## Computed density, density of states near the Fermi level and volume per atom of crystals of space group P-62m

Using SIESTA at the PBEsol level, we obtain the density, density of states near the Fermi level and volume per atom of 13 crystals of space group P-62m, listed in the table. The mean atomic mass does not come from the calculations. It follows from the formula.

| crystal | mean atomic mass (u) | density (g/cm³) | DOS within 0.2 eV of the Fermi level (states/eV per atom) | volume per atom (Å³) |
|---|---|---|---|---|
| PdReAs | 122.52 | 13.847 | 0.8 | 14.7 |
| HfGaNi | 102.30 | 11.334 | 0.3 | 15.0 |
| TaMoSi | 101.66 | 11.188 | 0.4 | 15.1 |
| WN | 98.92 | 15.115 | 0.8 | 10.9 |
| Ta2WN3 | 97.96 | 14.672 | 0.5 | 11.1 |
| Ta2RuN3 | 84.17 | 12.826 | 0.4 | 10.9 |
| NiPdAs | 80.01 | 9.719 | 0.6 | 13.7 |
| ZrZnP | 62.53 | 6.671 | 0.6 | 15.6 |
| NbN | 53.46 | 7.832 | 0.1 | 11.3 |
| MnNiP | 48.20 | 7.236 | 0.6 | 11.1 |
| CaCuSi | 43.90 | 4.093 | 0.5 | 17.8 |
| LiCuSi | 32.86 | 3.984 | 0.3 | 13.7 |
| VN | 32.47 | 5.906 | 0.3 | 9.1 |

Crystals with a higher mean atomic mass mostly have a higher density as well. A case that does not fit is the comparison of HfGaNi (mean atomic mass 102.30 u, density 11.334 g/cm³) with Ta2WN3 (mean atomic mass 97.96 u, density 14.672 g/cm³), where the higher mean atomic mass is accompanied by a lower density.

Density is mean atomic mass over volume per atom. The atoms of HfGaNi are heavier than those of Ta2WN3, but they also take up more room, 15.0 Å³ against 11.1 Å³. This larger volume makes HfGaNi the less dense crystal. PdReAs and WN contradict the tendency too. The mean atomic mass is 122.52 u for PdReAs and 98.92 u for WN, so PdReAs has the higher mean atomic mass, yet the density of PdReAs, at 13.847 g/cm³, is lower than the value of 15.115 g/cm³ for WN. We find PdReAs less dense than WN despite its heavier atoms. This follows from the volume per atom: 14.7 Å³ for PdReAs and 10.9 Å³ for WN. Because density divides the mean atomic mass by this volume, the extra room decides the outcome. Among the crystals, WN reaches the highest density with 15.115 g/cm³, while LiCuSi shows the lowest density with 3.984 g/cm³.